### Crystals that contain manganese: degree of spin polarisation near the Fermi level, net spin moment per atom and density

This page collects calculated degree of spin polarisation near the Fermi level, net spin moment per atom and density for 14 crystals that contain manganese. The calculations used PBE in VASP 6.6.1. The mean atomic mass follows directly from each formula.

| crystal | structure | mean atomic mass (u) | degree of spin polarisation (%) | net moment per atom (μB) | density (g/cm³) |
|---|---|---|---|---|---|
| Sc2MnS4Cl2 | I4/mmm | 38.2 | 93.0 | 0.3 | 2.22 |
| Ba2MnCrO6 | P-3m1 | 47.8 | 77.9 | 0.4 | 5.71 |
| Li2MnZnO4 | P-6m2 | 24.8 | 99.6 | 0.4 | 3.95 |
| MnAlInNi | P4/mmm | 63.9 | 0.3 | 0.6 | 7.27 |
| BaMnPb2 | I4/mmm | 151.7 | 3.1 | 0.9 | 7.54 |
| MnCdAsCl | R3m | 69.4 | 45.9 | 1.2 | 4.17 |
| MnCo3 | Pmmm | 57.9 | 0.4 | 1.2 | 8.97 |
| Mn3Al3Ir2 | P-6m2 | 78.8 | 30.3 | 1.2 | 8.57 |
| MnHgSe2 | P3m1 | 103.4 | 45.0 | 1.2 | 6.11 |
| Mn3Ge | Cu3Au type | 59.4 | 48.4 | 1.3 | 8.13 |
| Mn2NiAuBi2 | R3m | 130.6 | 46.1 | 1.5 | 10.12 |
| Mn3Zn2In | P4/mmm | 68.4 | 47.1 | 1.5 | 7.64 |
| Mn2CdFe4Pb | R-3m | 81.6 | 44.6 | 1.8 | 9.40 |
| Mn3Fe3Pt2 | P-4m2 | 90.3 | 18.1 | 2.4 | 10.97 |

- Of all entries, Mn3Fe3Pt2 has the highest density, 10.97 g/cm³. Sc2MnS4Cl2 has the lowest one, 2.22 g/cm³.
- A larger net spin moment per atom mostly goes with a higher density here.
- MnCdAsCl breaks the pattern when set beside MnAlInNi. Its net spin moment per atom is larger (1.2 μB against 0.6 μB). Its density, however, is lower (4.17 g/cm³ against 7.27 g/cm³).

Measured volumes are usually a bit smaller than those from PBE. So densities from PBE are usually a bit too low.